Crystals of space group I-4m2, calculated volume per atom, density and formation energy

The table lists volume per atom, density and formation energy for 9 crystals of space group I-4m2, calculated with r2SCAN in the unnamed plane-wave code.

| crystal | volume per atom (Å³) | density (g/cm³) | formation energy (eV/atom) |
|---|---|---|---|
| TaNbCN | 10.9 | 11.4 | -0.90 |
| TiWO4 | 10.9 | 7.5 | -2.57 |
| RuMoN | 11.7 | 10.0 | 0.04 |
| AlGaPN | 12.9 | 4.5 | 0.04 |
| Hf4CN2 | 13.6 | 13.2 | -1.40 |
| Si12Sn3C | 21.1 | 3.5 | 0.28 |
| Ge4Sn | 25.2 | 5.4 | 0.04 |
| GaIn4As2P3 | 25.7 | 5.0 | -0.39 |
| MgHg4Te5 | 35.2 | 6.9 | -0.36 |

A higher density generally goes with a lower formation energy in this set. The trend does not hold for RuMoN and GaIn4As2P3. With 10.0 g/cm³ against 5.0 g/cm³, the density of RuMoN is higher, while its formation energy, 0.04 eV/atom against -0.39 eV/atom, is higher. The highest formation energy is found for Si12Sn3C and the lowest formation energy for TiWO4, at 0.28 eV/atom and -2.57 eV/atom.